### Calculated substitution energy and density of states near the Fermi level of point defects in crystals that contain selenium

The following values of substitution energy and density of states near the Fermi level were calculated for 14 point defects in crystals that contain selenium with rVV10, using VASP 6.6.1.

<table>
<tr><th>crystal</th><th>crystal structure</th><th>defect</th><th>substitution energy (eV)</th><th>DOS within 0.4 eV of the Fermi level (states/eV per atom)</th></tr>
<tr><td>PtSe2</td><td>CdI2 type</td><td>Zr-doped, cell of 27 atoms</td><td>-1.8</td><td>0.27</td></tr>
<tr><td>SnPbTeSe2</td><td>R3m</td><td>Br-doped, cell of 35 atoms</td><td>-1.6</td><td>0.50</td></tr>
<tr><td>HgSnTeSe</td><td>Pm</td><td>Al-doped, −1.6% biaxial strain in the (100) plane, cell of 32 atoms</td><td>-0.8</td><td>0.34</td></tr>
<tr><td>Pt5Se8S2</td><td>Cm</td><td>V-doped, cell of 30 atoms</td><td>-0.4</td><td>0.30</td></tr>
<tr><td>TaMo4Se10</td><td>P1</td><td>V-doped, cell of 30 atoms</td><td>-0.1</td><td>0.39</td></tr>
<tr><td>VWTe2Se2</td><td>P-6m2</td><td>As-doped, cell of 24 atoms</td><td>0.5</td><td>0.43</td></tr>
<tr><td>PtSnSe4</td><td>P-3m1</td><td>Sb-doped, cell of 24 atoms</td><td>0.6</td><td>0.29</td></tr>
<tr><td>TiVSn2Se8</td><td>Cm</td><td>As-doped, cell of 24 atoms</td><td>0.7</td><td>0.45</td></tr>
<tr><td>W2Mo2Te7Se</td><td>Pm</td><td>Sb-doped, cell of 24 atoms</td><td>0.7</td><td>0.36</td></tr>
<tr><td>TiMo3Te2Se6</td><td>Imm2</td><td>P-doped, cell of 24 atoms</td><td>1.0</td><td>0.54</td></tr>
<tr><td>Sc2GeTe2Se2</td><td>R3m</td><td>P-doped, cell of 28 atoms</td><td>1.4</td><td>0.16</td></tr>
<tr><td>NbWSe4</td><td>P-6m2</td><td>As-doped, cell of 24 atoms</td><td>1.6</td><td>0.44</td></tr>
<tr><td>Hf5Te3Se7</td><td>P3m1</td><td>Nb-doped, cell of 45 atoms</td><td>1.6</td><td>0.29</td></tr>
<tr><td>NbSnSeS3</td><td>Cm</td><td>As-doped, cell of 36 atoms</td><td>1.9</td><td>0.31</td></tr>
</table>

The substitution energy and the density of states near the Fermi level show no clear relation in this table.

All defects are neutral, and their energies refer to atoms exchanged with the pure elements.